Density, formation energy, mean nearest-neighbour distance and density of states near the Fermi level across crystals of three elements

Below are 9 crystals of three elements. The density, formation energy, mean nearest-neighbour distance and density of states near the Fermi level shown for them are LDA results from GPAW.

```json
[
  {"crystal": "HfInAu2 (Heusler)", "density (g/cm³)": 15.62, "formation energy (eV/atom)": -0.488, "mean nearest-neighbour distance (Å)": 2.87, "DOS within 0.2 eV of the Fermi level (states/eV per atom)": 0.31},
  {"crystal": "Ni4CuSn5 (P4/m)", "density (g/cm³)": 9.43, "formation energy (eV/atom)": 0.039, "mean nearest-neighbour distance (Å)": 2.65, "DOS within 0.2 eV of the Fermi level (states/eV per atom)": 0.52},
  {"crystal": "MnFe3B2 (Fmm2)", "density (g/cm³)": 8.21, "formation energy (eV/atom)": -0.423, "mean nearest-neighbour distance (Å)": 2.08, "DOS within 0.2 eV of the Fermi level (states/eV per atom)": 1.04},
  {"crystal": "CdHgS2 (R-3m)", "density (g/cm³)": 8.06, "formation energy (eV/atom)": -0.382, "mean nearest-neighbour distance (Å)": 2.68, "DOS within 0.2 eV of the Fermi level (states/eV per atom)": 0.29},
  {"crystal": "TiMoN2 (P-3m1)", "density (g/cm³)": 7.60, "formation energy (eV/atom)": -1.400, "mean nearest-neighbour distance (Å)": 2.11, "DOS within 0.2 eV of the Fermi level (states/eV per atom)": 0.27},
  {"crystal": "YCuAs2 (P4/nmm)", "density (g/cm³)": 7.13, "formation energy (eV/atom)": -0.900, "mean nearest-neighbour distance (Å)": 2.63, "DOS within 0.2 eV of the Fermi level (states/eV per atom)": 0.25},
  {"crystal": "Al2NiMo (Heusler)", "density (g/cm³)": 6.66, "formation energy (eV/atom)": -0.215, "mean nearest-neighbour distance (Å)": 2.57, "DOS within 0.2 eV of the Fermi level (states/eV per atom)": 0.83},
  {"crystal": "Li2AgSb (Heusler)", "density (g/cm³)": 6.25, "formation energy (eV/atom)": -0.432, "mean nearest-neighbour distance (Å)": 2.76, "DOS within 0.2 eV of the Fermi level (states/eV per atom)": 0.29},
  {"crystal": "TiAl5Rh (P4/mmm)", "density (g/cm³)": 4.37, "formation energy (eV/atom)": -0.568, "mean nearest-neighbour distance (Å)": 2.55, "DOS within 0.2 eV of the Fermi level (states/eV per atom)": 0.39}
]
```

MnFe3B2 has the highest density of states near the Fermi level here, 1.04 states/eV per atom. YCuAs2 has the lowest, 0.25 states/eV per atom. Put the formation energy next to the density of states near the Fermi level. Where the formation energy is higher, the density of states near the Fermi level is mostly higher as well. CdHgS2 and TiAl5Rh break the pattern. The formation energy of CdHgS2 is higher: -0.382 eV/atom against -0.568 eV/atom. But its density of states near the Fermi level is lower: 0.29 states/eV per atom against 0.39 states/eV per atom. The same thing happens with Ni4CuSn5 and MnFe3B2. Ni4CuSn5 has a formation energy of 0.039 eV/atom, and MnFe3B2 has -0.423 eV/atom. That gives Ni4CuSn5 the higher formation energy. But in density of states near the Fermi level it is 0.52 states/eV per atom against 1.04 states/eV per atom, so Ni4CuSn5's density of states near the Fermi level is lower.